**Computed ionisation energy and band gap across films that contain boron**

This table covers 18 films that contain boron. It shows ionisation energy and band gap. Each value is an HSE06@PBE result from GPAW 26.7.0. Each crystal structure was first relaxed with PBE, then used in these calculations.

| crystal | crystal structure | film | ionisation energy (eV) | band gap (eV) |
|---|---|---|---|---|
| Ca3BN3(110) | P4/mmm | 5.1 Å | 3.68 | 1.9 |
| AlBAs2(11-20) | R3m | 16.7 Å | 5.01 | 0.9 |
| YInB2N4(010) | Cm | 7.2 Å | 5.04 | 2.2 |
| B2PN(11-20) | P3m1 | 8.7 Å | 5.08 | 1.7 |
| CsBSe3(001) | P2_1/c | 12.2 Å | 5.12 | 2.5 |
| InBSbP(11-20) | P3m1 | 5.9 Å | 5.17 | 0.8 |
| BAs(110) | zinc blende | 20.4 Å | 5.41 | 1.1 |
| AlBPN(11-20) | P3m1 | 9.5 Å | 5.48 | 2.4 |
| GaBPN(11-20) | R3m | 6.4 Å | 5.79 | 2.1 |
| GaBAs2(11-20) | R3m | 3.7 Å | 5.83 | 2.1 |
| BP(10-10) | wurtzite | 5.5 Å | 5.91 | 1.7 |
| Al5B5As2N8(11-20) | – | 7 Å, As at the surface | 5.92 | 2.4 |
| AlGaB2N4(11-20) | P3m1 | 5.8 Å | 5.95 | 3.2 |
| GaBP2(11-20) | P3m1 | 3.5 Å | 6.02 | 2.0 |
| Al5B5P2N8(11-20) | – | 7 Å, P at the surface | 6.06 | 2.8 |
| Al3B3PN5(11-20) | – | 9 Å, P at the surface | 6.14 | 2.9 |
| BN(110) | zinc blende | 7.7 Å | 7.51 | 3.9 |
| LiBO2(110) | I-42d | 6.0 Å | 7.83 | 7.0 |

Look at ionisation energy and band gap side by side. A higher ionisation energy usually comes with a larger band gap. Not every crystal fits. BP(10-10) has a higher ionisation energy than CsBSe3(001) (5.91 eV against 5.12 eV), but a smaller band gap (1.7 eV against 2.5 eV). Compare the two ends. LiBO2(110) shows the highest ionisation energy, 7.83 eV. Ca3BN3(110) shows the lowest ionisation energy, 3.68 eV.